The numbers below are calculated, not measured. They give minimum direct gaps for 15 crystals of four elements, from PBEsol+U runs in VASP 6.6.1. All crystal structures come from an earlier relaxation with PBE. The mean atomic mass follows from the formula alone. The calculations don't give it.

```
crystal	structure	minimum direct gap (eV)	mean atomic mass (u)
Hf2TiGeO8	P-4m2	1.22	50.5
InGaZnO4	R3m	1.58	44.8
ZrHfGe2O8	Pm	1.74	45.2
NaMn2InTe4	I-42m	1.75	94.8
AlFe2BiO6	R3	1.86	44.4
AlGaIn2O6	R3	1.92	42.2
CsAgAuCl3	Ama2	1.96	90.7
NaLaTi2O6	Cmmm	2.50	35.4
BaSrTi2O6	Pm	2.73	41.7
ZrHf2TiO8	P-4m2	2.81	52.0
ZrTiPb2O6	Pmm2	2.84	64.9
BaSrTi2O6	P4mm	2.86	41.7
HfSnPb2O6	R3m	2.92	80.8
NaLaZr2O6	Cmmm	2.95	44.0
YScTa2O8	C2	3.87	52.0
```

Mean atomic mass and minimum direct gap don't seem related here. Neither one tells you much about the other.